# A table of minimum optical phonon frequency and phonon-limited resistivity at 300 K for crystals of space group P-3m1 that contain silicon

Here we compare 7 crystals of space group P-3m1 that contain silicon by their minimum optical phonon frequency and phonon-limited resistivity at 300 K. Every value comes from a PBEsol calculation in the unnamed code.

| crystal | min. optical phonon at Γ (cm⁻¹) | resistivity from phonons at 300 K (μΩ cm) |
|---|---|---|
| SrSi2Sn2 | 86.20 | 24.20 |
| LaSi2Ge2 | 93.77 | 32.43 |
| Nb4Si2CN | 110.30 | 26.48 |
| Ru3Si2 | 111.15 | 24.31 |
| Hf2TiSi3 | 112.08 | 20.53 |
| Ir3Si2 | 139.93 | 3.98 |
| YAl2Si2 | 151.37 | 14.37 |

The table shows an opposing tendency: a higher phonon-limited resistivity at 300 K usually goes with a lower minimum optical phonon frequency. The trend does not hold for Nb4Si2CN and SrSi2Sn2. The phonon-limited resistivity at 300 K of Nb4Si2CN (26.48 μΩ cm) exceeds that of SrSi2Sn2 (24.20 μΩ cm), while the minimum optical phonon frequency of Nb4Si2CN (110.30 cm⁻¹) is higher than the 86.20 cm⁻¹ of SrSi2Sn2.